Computed values of band gaps for crystals that contain tellurium

The table lists the band gaps of 12 crystals that contain tellurium, calculated with r2SCAN0 in VASP. The crystal structures had been relaxed beforehand with PBEsol. The mean atomic mass requires no calculation of the crystal. It follows from the formula alone.

```
crystal	structure	mean atomic mass (u)	band gap (eV)
AuHgTeI	Pmma	163	1.839
AgAu3Hg4Te4I4	Pm	157	2.007
AgAuHg2Te2I2	Pmc2_1	152	2.217
HgPb2Te2S	P3m1	150	1.954
Ag3AuHg4Te4I4	Pm	146	2.546
AgHgTeI	Pmma	141	2.970
MgCdTe2	P3m1	98	3.149
MnTe	Cmc2_1	91	3.869
CaTe	P6_3/mmc	84	3.725
Sr2TeS	P4/mmm	84	3.633
ScBiTeO2	I4mm	83	2.054
Sr4TeS3	Pm-3m	72	3.977
```

No crystal here exceeds Sr4TeS3 in band gap, and none falls below AuHgTeI. Crystals with a larger band gap tend to have a lower mean atomic mass, though not without exception. Compare MgCdTe2 and ScBiTeO2: the first has the larger band gap, 3.149 eV against 2.054 eV, but its mean atomic mass is higher, 98 u against 83 u. Among the crystals, 6 contain mercury. Their band gaps average 2.256 eV, those of the others 3.401 eV. Some of these crystals exist only on paper, and calculations of this kind do not reveal which of them can be made.